The table below gives the energy above the bulk, mean nearest-neighbour distance, ionisation energy and electron affinity of 11 sheets that contain germanium, all calculated with r2SCAN+rVV10 in VASP.

| crystal | form | energy above the bulk (J/m²) | mean nearest-neighbour distance (Å) | ionisation energy (eV) | electron affinity (eV) |
|---|---|---|---|---|---|
| GeSn2Se6 | 2 layers | 0.282 | 2.606 | 6.17 | 5.49 |
| Sc2Ge2S5 | single layer | 0.280 | 2.589 | 6.15 | 5.04 |
| Ge2Sb2S5 | single layer | 0.297 | 2.670 | 5.52 | 4.78 |
| Ge2Bi2Se5 | single layer | 0.295 | 2.825 | 5.62 | 4.77 |
| Ge2Sb2Se5 | single layer | 0.305 | 2.787 | 5.31 | 4.58 |
| GeBi2Te4 | 2 layers | 0.302 | 3.027 | 5.14 | 4.15 |
| GeSnS3 | 2 layers | 0.338 | 2.292 | 5.69 | 3.81 |
| GeI2 | 2 layers | 0.216 | 3.004 | 5.99 | 3.66 |
| GeO | 2 layers | 0.647 | 2.056 | 5.20 | 3.43 |
| GeS | single layer | 0.469 | 2.405 | 5.31 | 3.36 |
| Ge4TeSe3 | single layer | 0.456 | 2.551 | 4.63 | 3.31 |

The ionisation energy and the energy above the bulk mostly run opposite: where the ionisation energy is higher, the energy above the bulk tends to be lower. Compare GeS with GeBi2Te4: ionisation energy 5.31 eV against 5.14 eV, energy above the bulk 0.469 J/m² against 0.302 J/m². The ionisation energy of GeS is higher, and still its energy above the bulk is higher. For GeBi2Te4 and GeO, the ionisation energy hardly differs (5.14 eV, 5.20 eV), while the energy above the bulk does (0.302 J/m², 0.647 J/m²). Of the crystals in the table, GeO has the highest energy above the bulk, 0.647 J/m², and GeI2 the lowest energy above the bulk, 0.216 J/m².